# Calculated elastic constant C11, elastic constant C44 and mean nearest-neighbour distance of crystals of two elements

For 8 crystals of two elements, the elastic constant C11, elastic constant C44 and mean nearest-neighbour distance were calculated with r2SCAN in VASP 6.6.1. The values are collected in the following table. The column with the mean atomic mass is derived from the formula and not from any calculation.

| crystal | structure | mean atomic mass (u) | C11 (GPa) | C44 (GPa) | mean nearest-neighbour distance (Å) |
|---|---|---|---|---|---|
| SiPb3 | P-4m2 | 162 | 53 | 13.1 | 2.81 |
| PtTe2 | Pa-3 | 150 | 138 | 28.8 | 2.74 |
| CdPd | P4/mmm | 109 | 176 | 71.0 | 2.83 |
| Ru3Sb | Cu3Au type | 106 | 318 | 89.5 | 2.77 |
| Ni3Sb | Cu3Au type | 74 | 265 | 72.3 | 2.61 |
| Cr2Ga | I4/mmm | 58 | 369 | 107.7 | 2.44 |
| Li3Bi | Fm-3m | 57 | 42 | 43.3 | 2.91 |
| LiF | rock salt | 13 | 163 | 80.4 | 1.99 |

With 369 GPa, the elastic constant C11 of Cr2Ga is the highest in the table. That of Li3Bi, 42 GPa, is the lowest. The table shows a tendency for the elastic constant C44 to be higher in crystals whose elastic constant C11 is higher. One counterexample is SiPb3, whose elastic constant C11 of 53 GPa is higher than that of Li3Bi (42 GPa). Its elastic constant C44 of 13.1 GPa is nevertheless lower than the 43.3 GPa found for Li3Bi.